Below are PBEsol results for 7 crystals of three elements. The calculations were run in GPAW 26.7.0 and give the mean nearest-neighbour distance and net spin moment per atom of each crystal.

```
crystal    structure  mean nearest-neighbour distance (Å)  net moment per atom (μB)
MnCd2O4       I4/mmm                               1.9611                      0.00
Mn3InC         Pm-3m                               2.0931                      0.85
ZrCrN2         P-6m2                               2.1072                      0.67
Al2Co5Cu3         Pm                               2.4351                      0.67
MnCdSe2           Cm                               2.5164                      0.00
CeGa2Pd2      P4/nmm                               2.6256                      0.12
CeAg2Ge2      I4/mmm                               2.6562                      0.15
```

Knowing the net spin moment per atom of a crystal in this table does not help predict its mean nearest-neighbour distance.